The change in volume per atom and distance to the site's neighbours of point defects in crystals that contain scandium

The table below lists the change in volume per atom and distance to the site's neighbours of 10 point defects in crystals that contain scandium. I calculated all values with MACE-MPA-0 in MACE 0.3.16.

| crystal | crystal structure | defect | change in volume (%) | mean distance to neighbours (Å) |
|---|---|---|---|---|
| ScAl2N3 | Cm | 8.33% C | 0.927 | 2.008 |
| Sc4In3N7 | R-3m | 25% Ti | -2.360 | 2.202 |
| Sc4AlInN6 | C2/m | 16.7% O | 0.353 | 2.298 |
| Y2Sc4O9 | R3 | 11.1% N | 0.708 | 2.319 |
| Sc4InN5 | R-3m | 20% O | -0.106 | 2.334 |
| Sc4C3 | I-43d | Cd-doped, cell of 28 atoms | -0.076 | 2.342 |
| ScInCu2O4 | P2/m | Cd-doped, cell of 32 atoms | 0.954 | 2.343 |
| Sc3AlN4 | R-3m | 6.25% S | 3.087 | 2.391 |
| ScAlN2 | R3m | Si-doped, cell of 28 atoms | 4.237 | 2.446 |
| Sc2S3 | Fddd | Te-doped, cell of 40 atoms | 1.845 | 2.856 |

I see a general tendency for the distance to the site's neighbours to be larger when the change in volume per atom is larger. It is a tendency, not a law. The tendency does not hold for ScAl2N3 with 8.33% C compared with Sc4InN5 with 20% O. Although the change in volume per atom of ScAl2N3 with 8.33% C is larger (0.927 % against -0.106 %), its distance to the site's neighbours, 2.008 Å, is smaller than the 2.334 Å of Sc4InN5 with 20% O. The 6 crystals that contain nitrogen have a mean distance to the site's neighbours of 2.280 Å, the others one of 2.465 Å.